Below are 6 crystals of space group F-43m that contain arsenic. Their effective electron mass, band gap and lattice parameter a were computed at the PBEsol level with VASP. The mean atomic masses require no calculation. They are taken from the formulas.

| crystal | electron mass (mₑ) | band gap (eV) | a (Å) | mean atomic mass (u) |
|---|---|---|---|---|
| Li6AsClO5 | 0.55 | 3.790 | 8.3898 | 17.85 |
| Li5AsO | 0.09 | 0.478 | 7.4851 | 17.95 |
| Al2AsP | 0.31 | 1.292 | 11.1495 | 39.96 |
| CsRbAgAsCl6 | 0.33 | 1.015 | 10.2495 | 61.39 |
| Al2SbAs | 0.09 | 0.450 | 11.8573 | 62.66 |
| AlInAs2 | 0.05 | 0.595 | 11.7658 | 72.91 |

- Compare any two crystals in the table. In most cases, the one with the larger lattice parameter a also has the higher mean atomic mass.
- An example against the trend is Li6AsClO5 compared with Li5AsO. With 8.3898 Å against 7.4851 Å, Li6AsClO5 has the larger lattice parameter a. Its mean atomic mass, however, is lower: 17.85 u against 17.95 u.
- Of the crystals in the table, 3 contain aluminium. Their average lattice parameter a is 11.5909 Å. For the remaining crystals the average is 8.7081 Å.

The band gaps here come from PBEsol. Such band gaps are usually smaller than measured ones.